With r2SCAN in VASP, the gap between filled and empty levels and outward shift of the neighbours were calculated for 8 point defects in crystals that contain oxygen, and the table collects the results.

```
crystal,crystal structure,defect,gap between filled and empty levels (eV),mean outward shift of neighbours (Å)
InBO3,R-3c,"B vacancy, cell of 39 atoms",0.752,-0.05
BiFeO3,R3c,"Bi vacancy, cell of 29 atoms",0.000,0.26
CaSeO4,I4_1/a,"O vacancy, cell of 23 atoms",3.652,-0.11
BaTiO3,Amm2,"Ba vacancy, −2.4% biaxial strain in the (001) plane, cell of 29 atoms",0.000,0.03
YV2InO8,I-4,"V vacancy (site 1 of 2), cell of 23 atoms",0.000,0.21
K2TaNbO6,Fm-3m,"Ta vacancy, cell of 39 atoms",0.000,0.12
GeO2,P4_2/mnm,"O vacancy, cell of 23 atoms",1.771,-0.06
ZrMnO3,R3c,"Mn vacancy, cell of 39 atoms",0.681,0.19
```

The outward shift of the neighbours of the Bi vacancy in BiFeO3, 0.26 Å, is the largest in the table, and that of the O vacancy in CaSeO4, -0.11 Å, is the smallest. The outward shift of the neighbours and the gap between filled and empty levels tend to move in opposite directions across the table. A counterexample is the Mn vacancy in ZrMnO3, whose outward shift of the neighbours of 0.19 Å is larger than the 0.03 Å of the Ba vacancy in BaTiO3, while its gap between filled and empty levels, 0.681 eV, is larger than the 0.000 eV found for the Ba vacancy in BaTiO3.